Crystals that contain titanium and their calculated band gap, density and mean nearest-neighbour distance

The following table contains band gap, density and mean nearest-neighbour distance for 11 crystals that contain titanium. The values were calculated with the unnamed code at the PBE+U level. Unlike the other values, the mean atomic mass follows from the chemical formula.

| crystal | band gap (eV) | density (g/cm³) | mean atomic mass (u) | mean nearest-neighbour distance (Å) |
|---|---|---|---|---|
| La2TiPbO6 (R-3) | 2.3 | 6.8 | 63 | 2.1284 |
| Ba2TiSnO6 (Pmm2) | 1.8 | 6.4 | 54 | 2.1537 |
| Sr2TiMoO6 (P4/mmm) | 0.0 | 5.5 | 42 | 2.1320 |
| Li2TiWO6 (P4/m) | 1.8 | 5.2 | 34 | 2.0006 |
| YTiO3 (cubic perovskite) | 0.0 | 5.2 | 37 | 2.1100 |
| NaLaZrTiO6 (P2/m) | 2.3 | 5.1 | 40 | 2.1122 |
| Ti3GeO8 (P4/mmm) | 0.6 | 5.0 | 29 | 2.0975 |
| Zr2TiSiO8 (Cmm2) | 2.3 | 4.8 | 32 | 1.9118 |
| SrCaTi2O6 (Cmmm) | 2.3 | 4.4 | 32 | 2.0856 |
| SrCaTi2O6 (Pmm2) | 2.5 | 4.3 | 32 | 2.0347 |
| Mg2ZrTiO6 (I4/m) | 2.5 | 4.0 | 28 | 2.0300 |

The density ranges from 4.0 g/cm³ for Mg2ZrTiO6 to 6.8 g/cm³ for La2TiPbO6. Crystals with a higher density tend to have a higher mean atomic mass as well. Against this trend, the mean atomic mass of Ti3GeO8 (29 u) is lower than that of SrCaTi2O6 (Cmmm) (32 u), even though the density of Ti3GeO8 (5.0 g/cm³) is higher than that of SrCaTi2O6 (Cmmm) (4.4 g/cm³). That SrCaTi2O6 (Cmmm) is less dense than Ti3GeO8 in spite of its heavier atoms is due to the space those atoms occupy. The volume per atom is 11.951 Å³, compared with 9.516 Å³ for Ti3GeO8, and since density is the mean atomic mass divided by the volume per atom, this is sufficient to make SrCaTi2O6 (Cmmm) the less dense crystal. It cannot be concluded from calculations of this kind that all of these crystals can be made. Some exist only on paper.